## Results for crystals of space group Cm, minimum direct gap and mean nearest-neighbour distance

For 12 crystals of space group Cm I computed the minimum direct gap and mean nearest-neighbour distance with PBE+D3 in CP2K, and the results are collected in the table below. The mean atomic mass does not depend on the calculations at all, as it is fixed by the formula.

```json
[
  {"crystal": "Ca4B3SbO10", "mean atomic mass (u)": 26.4, "minimum direct gap (eV)": 3.415, "mean nearest-neighbour distance (Å)": 1.6743},
  {"crystal": "Zn4B3SbO10", "mean atomic mass (u)": 32.0, "minimum direct gap (eV)": 3.031, "mean nearest-neighbour distance (Å)": 1.5890},
  {"crystal": "AlGa3O6", "mean atomic mass (u)": 33.2, "minimum direct gap (eV)": 2.462, "mean nearest-neighbour distance (Å)": 1.8765},
  {"crystal": "AlGa2InO6", "mean atomic mass (u)": 37.7, "minimum direct gap (eV)": 1.791, "mean nearest-neighbour distance (Å)": 1.8973},
  {"crystal": "Al2GaAs2P", "mean atomic mass (u)": 50.8, "minimum direct gap (eV)": 1.677, "mean nearest-neighbour distance (Å)": 2.4093},
  {"crystal": "MgZn3Te4", "mean atomic mass (u)": 91.4, "minimum direct gap (eV)": 1.221, "mean nearest-neighbour distance (Å)": 2.6732},
  {"crystal": "AlGa2InS6", "mean atomic mass (u)": 47.4, "minimum direct gap (eV)": 1.219, "mean nearest-neighbour distance (Å)": 2.3746},
  {"crystal": "MgGe2PbN4", "mean atomic mass (u)": 54.1, "minimum direct gap (eV)": 1.158, "mean nearest-neighbour distance (Å)": 1.9521},
  {"crystal": "InBi2SbS6", "mean atomic mass (u)": 84.7, "minimum direct gap (eV)": 0.895, "mean nearest-neighbour distance (Å)": 2.5917},
  {"crystal": "MgZnCdO3", "mean atomic mass (u)": 41.7, "minimum direct gap (eV)": 0.863, "mean nearest-neighbour distance (Å)": 2.0215},
  {"crystal": "AlGa2InSe6", "mean atomic mass (u)": 75.5, "minimum direct gap (eV)": 0.407, "mean nearest-neighbour distance (Å)": 2.5205},
  {"crystal": "Cs4As3Cl3", "mean atomic mass (u)": 86.3, "minimum direct gap (eV)": 0.358, "mean nearest-neighbour distance (Å)": 3.0960}
]
```

The minimum direct gap spans from 0.358 eV for Cs4As3Cl3 up to 3.415 eV for Ca4B3SbO10. On the whole, a larger minimum direct gap goes along with a smaller mean nearest-neighbour distance in this set. The trend breaks for MgZn3Te4 relative to MgZnCdO3, where a larger minimum direct gap (1.221 eV rather than 0.863 eV) comes with a mean nearest-neighbour distance that is larger, namely 2.6732 Å rather than 2.0215 Å. A further case that does not fit is Al2GaAs2P compared with MgGe2PbN4: even with the larger minimum direct gap of the two, 1.677 eV against 1.158 eV, Al2GaAs2P shows a larger mean nearest-neighbour distance of 2.4093 Å, while MgGe2PbN4 sits at 1.9521 Å. The mean minimum direct gap is 2.312 eV over the 5 crystals that contain oxygen and 0.991 eV over the others. The series AlGa2InO6 1.791 eV, AlGa2InS6 1.219 eV, AlGa2InSe6 0.407 eV changes only one element, moving down a group, and the minimum direct gap decreases each time. Calculations like these do not tell us whether all of these crystals can actually be made, and some of them exist only on paper.